**Calculated work function and density of states near the Fermi level for films with (110) faces**

Here you will find 11 films with (110) faces together with their work function and density of states near the Fermi level. Every value comes from an r2SCAN+SOC calculation run in the unnamed code. Before these calculations, the crystal structures had been relaxed with PBEsol.

| crystal | crystal structure | film | work function (eV) | DOS within 0.2 eV of the Fermi level (states/eV per atom) |
|---|---|---|---|---|
| Au(110) | fcc | 4.3 Å | 5.11 | 0.327 |
| ZrC(110) | – | 8 Å, Zr at the surface | 3.48 | 0.392 |
| Mo6C5(110) | C2/m | 13.2 Å | 3.93 | 0.402 |
| Al4CuW(110) | Cmme | 9.0 Å | 4.26 | 0.449 |
| LaSe(110) | – | 8 Å, La at the surface | 2.35 | 0.572 |
| LaLuSe2(110) | – | 8 Å, Lu at the surface | 3.20 | 0.591 |
| WSi2(110) | I4/mmm | 6.8 Å | 4.32 | 0.631 |
| TiAlRu2(110) | Heusler | 12.8 Å | 4.61 | 0.668 |
| LaAg2(110) | Imma | 4.0 Å | 2.98 | 0.700 |
| Ti2CuAg(110) | P4mm | 8.9 Å | 4.41 | 0.777 |
| Ta2RuW(110) | P4/mmm | 4.5 Å | 4.50 | 0.944 |

Knowing the work function of a crystal here tells you little about its density of states near the Fermi level. At the upper end of the density of states near the Fermi level range is Ta2RuW(110), with 0.944 states/eV per atom. At the lower end is Au(110), with 0.327 states/eV per atom.